# Overview of the formation energy and density of crystals that contain ruthenium

The table below lists the formation energy and density of 17 crystals that contain ruthenium, which I calculated with MS2 in VASP. Unlike the other columns, the mean atomic mass was not calculated but obtained from the formula.

| crystal | structure | formation energy (eV/atom) | mean atomic mass (u) | density (g/cm³) |
|---|---|---|---|---|
| LiY2Ru | Heusler | -0.22 | 71 | 5.7 |
| AlCuRu | half-Heusler | 0.26 | 64 | 7.2 |
| AlRu | P2_13 | -0.46 | 64 | 7.7 |
| AlRu | CsCl type | -0.66 | 64 | 8.0 |
| LiIn2Ru | Heusler | -0.20 | 84 | 8.4 |
| Ti2AlRu3 | P4/mmm | -0.81 | 71 | 8.5 |
| RuSi | CsCl type | -0.58 | 65 | 8.7 |
| Ni2RuGe | Heusler | 0.05 | 73 | 10.1 |
| AlRu3Mo2 | P4/mmm | -0.18 | 87 | 10.3 |
| CdNi2Ru | Heusler | 0.33 | 83 | 10.4 |
| LiRuPb2 | Heusler | 0.09 | 131 | 11.5 |
| AgRu | CsCl type | 0.93 | 104 | 11.6 |
| TiTaRu2 | P4/mmm | -0.57 | 108 | 12.1 |
| TiRu2W | P4/mmm | -0.29 | 108 | 12.6 |
| Ta2AlRu3 | P4/mmm | -0.56 | 115 | 13.0 |
| Pt3Ru3W2 | P-6m2 | -0.20 | 157 | 18.3 |
| Ir3Ru3W2 | P-6m2 | -0.30 | 156 | 18.6 |

I obtain the highest density for Ir3Ru3W2, with 18.6 g/cm³, and the lowest for LiY2Ru, with 5.7 g/cm³. Crystals with a higher mean atomic mass tend to have a higher density as well, although the trend is not without exceptions. For LiY2Ru and AlRu (CsCl type), the trend is reversed: LiY2Ru has the higher mean atomic mass of the two (71 u and 64 u), but the density of LiY2Ru (5.7 g/cm³) is lower than that of AlRu (CsCl type) (8.0 g/cm³). Even with heavier atoms, LiY2Ru is less dense than AlRu (CsCl type). The reason is the volume per atom, which is 20.791 Å³ for LiY2Ru and 13.216 Å³ for AlRu (CsCl type). Another exception concerns LiRuPb2 and TiRu2W. Although the mean atomic mass of LiRuPb2 is higher (131 u compared with 108 u), its density (11.5 g/cm³) is lower than that of TiRu2W (12.6 g/cm³). Density is the mean atomic mass divided by the volume per atom. The volume per atom is 18.782 Å³ for LiRuPb2 and 14.313 Å³ for TiRu2W, so LiRuPb2 ends up less dense even though its atoms are heavier. Of the crystals in the table, 3 contain tungsten. Their mean density is 16.5 g/cm³, while that of the others is 9.5 g/cm³.